Computed elastic constant C44, Young's modulus and density for crystals of two elements

The table below gives calculated values of the elastic constant C44, Young's modulus and density for 6 crystals of two elements. All calculations used SevenNet-0 as implemented in SevenNet 0.13.0.

| crystal | structure | C44 (GPa) | Young's modulus (GPa) | density (g/cm³) |
|---|---|---|---|---|
| Hf8C5 | R-3m | 72 | 207 | 12.453 |
| CuIr | WC type | 56 | 189 | 15.656 |
| ZnS | zinc blende | 43 | 83 | 3.996 |
| RhTe | NiAs type | 29 | 66 | 9.330 |
| CaSe | rock salt | 21 | 62 | 3.728 |
| CoSb3 | Im-3 | 15 | 54 | 7.404 |

Among the crystals listed, the highest density is found for CuIr, at 15.656 g/cm³, while CaSe has the lowest, at 3.728 g/cm³. With few exceptions, the Young's modulus is higher where the density is higher. One departure from this trend involves CuIr and Hf8C5: although the density of CuIr is higher (15.656 g/cm³ versus 12.453 g/cm³), its Young's modulus, 189 GPa, is lower than that of Hf8C5, 207 GPa.